# Calculated Drude plasma energy and basal-plane product of resistivity and mean free path of crystals of space group I4/mmm that contain nickel

The table lists the Drude plasma energy and basal-plane product of resistivity and mean free path of 12 crystals of space group I4/mmm that contain nickel, calculated with r2SCAN in the unnamed plane-wave code.

| crystal | Drude plasma energy (eV) | basal-plane product of resistivity and mean free path (×10⁻¹⁶ Ω m²) |
|---|---|---|
| YNi2P2 | 4.2 | 17.09 |
| InNi3 | 4.3 | 11.68 |
| TaNi3 | 4.3 | 12.81 |
| BaNi2As2 | 4.6 | 9.00 |
| CaNi2P2 | 4.7 | 13.80 |
| YNi2B2C | 4.8 | 8.82 |
| LuNi2B2C | 4.8 | 9.52 |
| SrNi2Ge2 | 5.2 | 9.12 |
| CaNi2Ge2 | 5.3 | 9.00 |
| CaNi2Si2 | 5.5 | 8.64 |
| NiCu2Ag | 5.9 | 10.32 |
| NiCu2Pt | 6.0 | 6.57 |

Values of basal-plane product of resistivity and mean free path range from 6.57 ×10⁻¹⁶ Ω m² for NiCu2Pt to 17.09 ×10⁻¹⁶ Ω m² for YNi2P2. In most cases, the larger the basal-plane product of resistivity and mean free path, the lower the Drude plasma energy. NiCu2Ag runs against this trend: its basal-plane product of resistivity and mean free path is larger than that of YNi2B2C (10.32 ×10⁻¹⁶ Ω m² against 8.82 ×10⁻¹⁶ Ω m²), yet its Drude plasma energy is higher (5.9 eV against 4.8 eV).